Table of minimum direct gap, electron affinity and ionisation energy for films with (001) faces

For 8 films with (001) faces I have put together the minimum direct gap, electron affinity and ionisation energy below. None of these numbers are measured. They come from LDA calculations run in PySCF 2.15.1. For the crystal structures, a relaxation with another method, PBEsol, was done first.

```
crystal	crystal structure	film	minimum direct gap (eV)	electron affinity (eV)	ionisation energy (eV)
CsCl(001)	rock salt	3.5 Å	4.3	1.30	5.577
LiCl(001)	rock salt	12.8 Å	5.9	1.58	7.460
KCl(001)	–	12 Å, K at the surface	4.9	1.59	6.454
KTlCl2(001)	–	12 Å, Tl at the surface	2.9	2.67	5.575
PbSe(001)	rock salt	9.2 Å	0.7	4.06	4.722
PbTe(001)	rock salt	9.7 Å	0.8	4.07	4.833
SnSe(001)	rock salt	8.9 Å	0.2	4.17	4.346
RuP4(001)	P-1	18.6 Å	0.4	4.95	5.328
```

As a rough guide, the crystals whose minimum direct gap is larger are mostly also the ones whose ionisation energy is higher. The tendency does not hold for PbSe(001) and RuP4(001). Although PbSe(001) has a larger minimum direct gap (0.7 eV against 0.4 eV), its ionisation energy (4.722 eV) is lower than that of RuP4(001) (5.328 eV). Of the crystals in the table, LiCl(001) has the largest minimum direct gap (5.9 eV) and SnSe(001) the smallest minimum direct gap (0.2 eV).